The following 9 crystals of space group R3m that contain selenium were calculated with MACE-MPA-0. The program was MACE. The table shows their volume per atom and elastic constant C12.

| crystal | volume per atom (Å³) | C12 (GPa) |
|---|---|---|
| Zn5TeSe2S2 | 23.445 | 40 |
| Mg3Cd2Se2S3 | 26.030 | 42 |
| Zn4CdSeS4 | 22.061 | 46 |
| CdPbTeSe | 29.393 | 33 |
| Zn2Hg2SeS3 | 24.435 | 38 |
| Zn3CdSe2S2 | 23.433 | 40 |
| CdGeTeSe | 26.734 | 22 |
| SnPb4Te2Se3 | 31.680 | 24 |
| CdSnTeSe | 28.371 | 32 |

An inverse trend is visible. Crystals with a larger volume per atom mostly show a lower elastic constant C12. CdPbTeSe is an exception. Its volume per atom is larger than that of CdGeTeSe (29.393 Å³ against 26.734 Å³). Yet its elastic constant C12, 33 GPa, is higher than that of CdGeTeSe, 22 GPa. Of all entries, Zn4CdSeS4 has the highest elastic constant C12 (46 GPa). At the other end stands CdGeTeSe, with 22 GPa.

These calculations cannot tell us whether every crystal listed can be made. Some are known only on paper.